**Surface energy and band gap across a set of films with (11-20) faces**

Here are the surface energy and band gap I got for 10 films with (11-20) faces. All values were calculated in the unnamed code with r2SCAN.

```
crystal            crystal structure    film  surface energy (J/m²)  band gap (eV)
ThAl2(11-20)                  P6/mmm   4.4 Å                    1.5          0.000
Hf3N2(11-20)                    R-3m   8.0 Å                    2.7          0.000
NbN(11-20)                 NiAs type   6.0 Å                    2.8          0.000
NiAs(11-20)                NiAs type   5.5 Å                    1.1          0.000
V2Ru3Ge2(11-20)                  R3m  10.4 Å                    2.3          0.000
ThCd2(11-20)                  P6/mmm  10.0 Å                    1.1          0.000
K2PtC2(11-20)                  P-3m1   5.1 Å                    0.3          0.843
AlInP2(11-20)                   P3m1  14.0 Å                    0.7          1.616
Zn2Cd2HgS5(11-20)                R3m   6.0 Å                    0.4          2.241
Be4CdSe2S3(11-20)                R3m   3.6 Å                    0.3          3.626
```

The surface energy and the band gap tended to move in opposite directions: where the surface energy was higher, the band gap was mostly smaller. One exception was Zn2Cd2HgS5(11-20): its surface energy was higher than that of K2PtC2(11-20) (0.4 J/m² against 0.3 J/m²), yet its band gap was larger (2.241 eV against 0.843 eV). I split the table into the 3 crystals that contain cadmium and the remainder. The mean surface energy was 0.6 J/m² for the first group and 1.6 J/m² for the second.